## Crystals that contain hafnium: density, volume per atom and formation energy

This memo covers 11 crystals that contain hafnium. For each, density, volume per atom and formation energy were calculated with RPBE, using SIESTA 5.4.2.

```
crystal	structure	density (g/cm³)	volume per atom (Å³)	formation energy (eV/atom)
Hf3TiO8	Cmmm	9.074	10.848	-3.1159
ZrHfO4	P2_1/c	7.019	13.157	-3.4527
BaHfSO2	P4/mmm	6.699	18.832	-2.7067
HfTiC2	P4/mmm	8.877	11.710	-0.8864
HfMoO4F2	Pmmm	4.813	16.233	-2.5473
HfTi2N3	C2/c	8.223	10.644	-1.7304
Ba2ZrHfO6	I4/m	6.920	15.366	-3.2899
ZrHfO4	Pban	7.859	11.752	-3.2890
ZrHfTi3N5	Imm2	7.383	10.871	-1.7228
Hf2Ti2C3N	R-3m	9.090	11.481	-1.1602
Hf3NbN4	R-3m	12.100	11.741	-1.5676
```

Sorting by volume per atom roughly reverses the order by density. A larger volume per atom mostly means a lower density. Hf3NbN4 and HfTi2N3 go against this. Hf3NbN4 has the larger volume per atom (11.741 Å³ against 10.644 Å³), yet its density is higher: 12.100 g/cm³ against 8.223 g/cm³. Hf3NbN4 has the larger volume per atom but is still the denser of the two. Its atoms are heavier on average: 85.6 u against 52.7 u for HfTi2N3. Density is mean atomic mass over volume per atom, so this accounts for the difference. The volume per atom of BaHfSO2 is the largest in the set (18.832 Å³). The volume per atom of HfTi2N3 is the smallest (10.644 Å³).

Caveat: a calculated result does not mean the crystal can be made. Some of these crystals exist only on paper.